## The mean nearest-neighbour distance and band gap of crystals of space group P2/m that contain sulfur from calculation

Calculated values of mean nearest-neighbour distance and band gap for 12 crystals of space group P2/m that contain sulfur are collected in the table. All calculations used r2SCAN and were run in the unnamed plane-wave code.

| crystal | mean nearest-neighbour distance (Å) | band gap (eV) |
|---|---|---|
| Y4S3O3 | 2.411 | 1.17 |
| FeRuS4 | 2.248 | 1.12 |
| ZrHf3S8 | 2.518 | 0.85 |
| AlCuSO | 2.030 | 0.84 |
| Bi4S3O3 | 2.493 | 0.78 |
| Pb2SeS | 3.018 | 0.64 |
| Sc4S3O3 | 2.247 | 0.44 |
| NaW2S4 | 2.490 | 0.00 |
| TaNb3S8 | 2.431 | 0.00 |
| TaNbS5 | 2.333 | 0.00 |
| NaCr2S4 | 2.453 | 0.00 |
| HgSnPb2S4 | 2.864 | 0.00 |

Of the crystals listed, 4 contain oxygen. Their band gap averages 0.81 eV, that of the others 0.33 eV. Ranked by band gap, the crystals show no orderly sequence in mean nearest-neighbour distance.